# Surface energy, mean nearest-neighbour distance and work function of films with (11-20) faces that contain selenium

This table holds the calculated surface energy, mean nearest-neighbour distance and work function of 10 films with (11-20) faces that contain selenium. The calculations were done in VASP 6.6.1 at the r2SCAN level.

```json
[
  {"crystal": "NiTeSe(11-20)", "crystal structure": "P3m1", "film": "7.5 Å", "surface energy (J/m²)": 0.64, "mean nearest-neighbour distance (Å)": 2.3729, "work function (eV)": 4.820},
  {"crystal": "PdTeSe(11-20)", "crystal structure": "P3m1", "film": "5.9 Å", "surface energy (J/m²)": 0.64, "mean nearest-neighbour distance (Å)": 2.5343, "work function (eV)": 5.125},
  {"crystal": "PdSe(11-20)", "crystal structure": "NiAs type", "film": "7.6 Å", "surface energy (J/m²)": 0.55, "mean nearest-neighbour distance (Å)": 2.5398, "work function (eV)": 5.200},
  {"crystal": "ZrHfSe4(11-20)", "crystal structure": "R-3m", "film": "7.4 Å", "surface energy (J/m²)": 0.32, "mean nearest-neighbour distance (Å)": 2.6398, "work function (eV)": 4.857},
  {"crystal": "InAgSe2(11-20)", "crystal structure": "R-3m", "film": "9.9 Å", "surface energy (J/m²)": 0.55, "mean nearest-neighbour distance (Å)": 2.6591, "work function (eV)": 4.884},
  {"crystal": "HfSe(11-20)", "crystal structure": "WC type", "film": "5.2 Å", "surface energy (J/m²)": 1.43, "mean nearest-neighbour distance (Å)": 2.6939, "work function (eV)": 3.572},
  {"crystal": "GaIn2Te2Se(11-20)", "crystal structure": "P3m1", "film": "4.2 Å", "surface energy (J/m²)": 0.17, "mean nearest-neighbour distance (Å)": 2.7403, "work function (eV)": 4.618},
  {"crystal": "Sn3TeSe2(11-20)", "crystal structure": "P-3m1", "film": "6.5 Å", "surface energy (J/m²)": 0.47, "mean nearest-neighbour distance (Å)": 2.8878, "work function (eV)": 4.195},
  {"crystal": "Sn2TeSe(11-20)", "crystal structure": "R-3m", "film": "6.5 Å", "surface energy (J/m²)": 0.46, "mean nearest-neighbour distance (Å)": 2.9454, "work function (eV)": 4.379},
  {"crystal": "SnPb2Te2Se(11-20)", "crystal structure": "P-3m1", "film": "6.6 Å", "surface energy (J/m²)": 0.50, "mean nearest-neighbour distance (Å)": 3.0394, "work function (eV)": 4.300}
]
```

In most cases, the crystal with the larger mean nearest-neighbour distance has the smaller work function. This does not hold for Sn2TeSe(11-20) and HfSe(11-20). The mean nearest-neighbour distance of Sn2TeSe(11-20) is larger (2.9454 Å against 2.6939 Å), but its work function of 4.379 eV is larger than the 3.572 eV of HfSe(11-20). Of all crystals here, HfSe(11-20) comes out with the smallest work function, 3.572 eV. At the other end is PdSe(11-20), with 5.200 eV.